This page collects calculated work function and mean nearest-neighbour distance for 13 films that contain nickel. The calculations used PBEsol in VASP.

| crystal | crystal structure | film | work function (eV) | mean nearest-neighbour distance (Å) |
|---|---|---|---|---|
| NiCu(110) | CsCl type | 7.9 Å | 5.03 | 2.41 |
| Ni3Sn(0001) | P6_3/mmc | 8.4 Å | 4.84 | 2.51 |
| MnFeNi2(001) | – | 8 Å, Mn at the surface | 4.08 | 2.41 |
| TlNi2Se2(100) | I4/mmm | 7.6 Å | 4.48 | 2.51 |
| VNi2(001) | Immm | 11.3 Å | 4.99 | 2.47 |
| NiTeSe(11-20) | P3m1 | 5.6 Å | 4.94 | 2.36 |
| KNi2Se2(100) | I4/mmm | 5.8 Å | 3.80 | 2.47 |
| NiPt(10-10) | R-3m | 6.2 Å | 5.30 | 2.50 |
| NiPt5Si3(010) | Amm2 | 5.6 Å | 5.27 | 2.35 |
| Zn2GaNi4Si(110) | – | 8 Å, Si at the surface | 4.87 | 2.41 |
| Ti5Ni3Pd2(010) | – | 10 Å, Pd at the surface | 4.58 | 2.47 |
| CoNi2Pt3(110) | P4/mmm | 3.8 Å | 5.48 | 2.50 |
| Al5Ni(100) | C2/m | 13.3 Å | 4.17 | 2.57 |

Knowing the mean nearest-neighbour distance tells little about the work function here.